Using LDA in CP2K 2026.2, we calculate the gap between filled and empty levels, maximum shift of a host atom and outward shift of the neighbours for each of 17 point defects in crystals that contain lead. The table shows the values.

| crystal | crystal structure | defect | gap between filled and empty levels (eV) | max. shift of a host atom (Å) | mean outward shift of neighbours (Å) |
|---|---|---|---|---|---|
| CaTi2PbO6 | P4mm | Pb-on-Ca antisite, cell of 40 atoms | 1.84 | 0.16 | 0.0 |
| SnPbO2 | P4/nmm | Sn-on-Pb antisite, +1.6% biaxial strain in the (001) plane, cell of 32 atoms | 0.76 | 0.07 | -0.1 |
| CdPbSeS | R3m | S-on-Se antisite, cell of 28 atoms | 0.54 | 0.07 | -0.1 |
| Ti2SnPb3O9 | Cm | Pb vacancy (3-fold site), cell of 44 atoms | 0.44 | 0.46 | 0.2 |
| Pb2SeS | R-3m | Se vacancy, cell of 27 atoms | 0.30 | 0.10 | -0.1 |
| Pb2TeSe | R-3m | Te-on-Se antisite, cell of 28 atoms | 0.29 | 0.11 | 0.1 |
| Pb6Te2Se3S | P3m1 | S-on-Se antisite (site 1 of 3), cell of 48 atoms | 0.22 | 0.08 | -0.1 |
| Pb4TeSeS2 | C2/m | S-on-Se antisite, cell of 32 atoms | 0.19 | 0.07 | -0.1 |
| SnPbTe2 | R-3m | Sn-on-Pb antisite, cell of 28 atoms | 0.13 | 0.04 | 0.0 |
| Pb5TeSe4 | R-3m | Se vacancy (site 1 of 2), cell of 29 atoms | 0.11 | 0.18 | -0.1 |
| Pb5Te4Se | I4/mmm | Pb-on-Te antisite (site 2 of 2), cell of 30 atoms | 0.00 | 0.21 | 0.0 |
| Pb6SeS5 | P-3m1 | S vacancy (site 3 of 3), cell of 35 atoms | 0.00 | 0.08 | -0.1 |
| Pb4Te3Se | R-3m | Se vacancy, cell of 31 atoms | 0.00 | 0.09 | -0.1 |
| PbS | rock salt | S vacancy, cell of 53 atoms | 0.00 | 0.07 | -0.1 |
| CdPbTeSe | R3m | Te vacancy, +3% biaxial strain in the (0001) plane, cell of 27 atoms | 0.00 | 0.56 | -0.2 |
| Cs2CdPbF6 | Fm-3m | Cd vacancy, cell of 39 atoms | 0.00 | 0.20 | 0.2 |
| PbTe | rock salt | Pb vacancy, cell of 31 atoms | 0.00 | 0.03 | 0.0 |

The Te vacancy in CdPbTeSe has the largest maximum shift of a host atom in the table, 0.56 Å, and the Pb vacancy in PbTe has the smallest maximum shift of a host atom, 0.03 Å. In this table, maximum shift of a host atom and outward shift of the neighbours show no clear relation.